Here are 12 point defects in crystals that contain caesium, each with its distance to the site's neighbours and change in volume per atom. The numbers come from calculations with PBEsol, run in GPAW 26.7.0.

\begin{tabular}{lrrrr}
\hline
crystal & crystal structure & defect & mean distance to neighbours (Å) & change in volume (\%) \\
\hline
CsRbPtI6 & F-43m & Ba-doped, cell of 36 atoms & 3.817 & -2.4 \\
CsRbIBr & P4/mmm & 25\% Te & 3.654 & -0.2 \\
Cs2P3 & Fmmm & 25\% Sr & 3.373 & -7.4 \\
CsKHCl & P4mm & S-doped, cell of 32 atoms & 3.137 & -1.1 \\
Cs2SnI6 & Fm-3m & Bi-doped, cell of 36 atoms & 3.052 & 0.6 \\
CsRbNaScF6 & F-43m & Ba-doped, cell of 40 atoms & 2.883 & -1.5 \\
CsMo3Se3 & P6\_3/m & Te-doped, cell of 28 atoms & 2.812 & 1.4 \\
CsRbSnI6 & F-43m & Nb-doped, cell of 36 atoms & 2.770 & -0.9 \\
CsKH2F4 & I422 & Ba-doped, cell of 32 atoms & 2.697 & 7.1 \\
CsRbSb2O6 & Fm-3m & 25\% Sn & 2.105 & 1.4 \\
Cs2PtC2 & P-3m1 & Ir-doped, cell of 30 atoms & 1.954 & 0.4 \\
CsBC7 & Amm2 & 3.57\% P & 1.703 & 3.4 \\
\hline
\end{tabular}

The change in volume per atom and the distance to the site's neighbours mostly pull in opposite directions. A larger change in volume per atom usually comes with a smaller distance to the site's neighbours. Compare CsRbIBr with 25% Te with Ba-doped CsRbNaScF6. The change in volume per atom is -0.2 % for CsRbIBr with 25% Te and -1.5 % for Ba-doped CsRbNaScF6. The distance to the site's neighbours is 3.654 Å for CsRbIBr with 25% Te and 2.883 Å for Ba-doped CsRbNaScF6. So CsRbIBr with 25% Te has the larger change in volume per atom but the larger distance to the site's neighbours.